# Results for crystals of space group Fmm2 that contain chlorine: lattice parameter a, effective electron mass, lattice parameter b and band gap

Listed below are 10 crystals of space group Fmm2 that contain chlorine together with their lattice parameter a, effective electron mass, lattice parameter b and band gap. Each value is the result of a PBEsol calculation performed in VASP.

| crystal | a (Å) | electron mass (mₑ) | b (Å) | band gap (eV) |
|---|---|---|---|---|
| Cs2Al2Br3Cl3 | 10.347 | 0.3 | 10.8885 | 1.3 |
| Cs2AgAuBr3Cl3 | 10.349 | 0.2 | 10.5771 | 0.4 |
| Cs2Ga2Br3Cl3 | 10.384 | 0.3 | 10.8589 | 0.8 |
| Cs2SnBr3Cl3 | 10.487 | 0.4 | 10.6854 | 1.6 |
| Cs2TeBr3Cl3 | 10.598 | 0.5 | 10.7209 | 2.1 |
| Cs2AgAuBr5Cl | 10.661 | 0.2 | 11.3918 | 0.4 |
| Cs2In2Br3Cl3 | 10.870 | 0.3 | 11.3951 | 0.8 |
| Cs2TeI3Cl3 | 11.005 | 0.4 | 11.0702 | 1.6 |
| Cs2Tl2Br3Cl3 | 11.046 | 0.2 | 11.5215 | 0.4 |
| Cs2Pb2Br5Cl | 11.183 | 0.2 | 11.9066 | 1.7 |

There is a general tendency for the lattice parameter a to be larger in crystals with a larger lattice parameter b. One departure from the trend concerns Cs2Al2Br3Cl3 and Cs2SnBr3Cl3. With a lattice parameter b of 10.8885 Å, Cs2Al2Br3Cl3 lies above Cs2SnBr3Cl3 at 10.6854 Å, but its lattice parameter a, 10.347 Å, is smaller than that of Cs2SnBr3Cl3, 10.487 Å. Of the crystals in the table, Cs2Pb2Br5Cl has the largest lattice parameter a at 11.183 Å, and Cs2Al2Br3Cl3 the smallest at 10.347 Å.